### Calculated band gaps for crystals of space group R-3m that contain nitrogen

The table below lists the band gaps of 12 crystals of space group R-3m that contain nitrogen, calculated with MS2 in VASP. The structures used here had been relaxed beforehand with PBEsol. Unlike the other columns, the mean atomic mass followed directly from the formula.

```
crystal     mean atomic mass (u)  band gap (eV)
Hf5CN4                     96.05           0.00
GaBiN2                     76.68           0.00
Hf3V2N5                    70.74           0.00
Y2GaIn2N5                  54.72           1.39
Nb2CN                      52.96           0.00
Zr2HfTi2N5                 52.67           0.00
Y2AlIn2N5                  50.45           1.66
YGaN2                      46.66           1.79
ScGaN2                     35.67           1.81
GaAlN2                     31.18           2.71
ScAlN2                     24.99           1.12
MgSiN2                     20.10           4.89
```

On the whole, the mean atomic mass tended to be lower where the band gap was larger. Comparing YGaN2 with ScAlN2 gave an exception. YGaN2 had a larger band gap, 1.79 eV against 1.12 eV, and still a mean atomic mass that was higher, 46.66 u against 24.99 u. We split the table into the 3 crystals that contain hafnium and the rest. Their mean band gaps were 0.00 eV and 1.71 eV.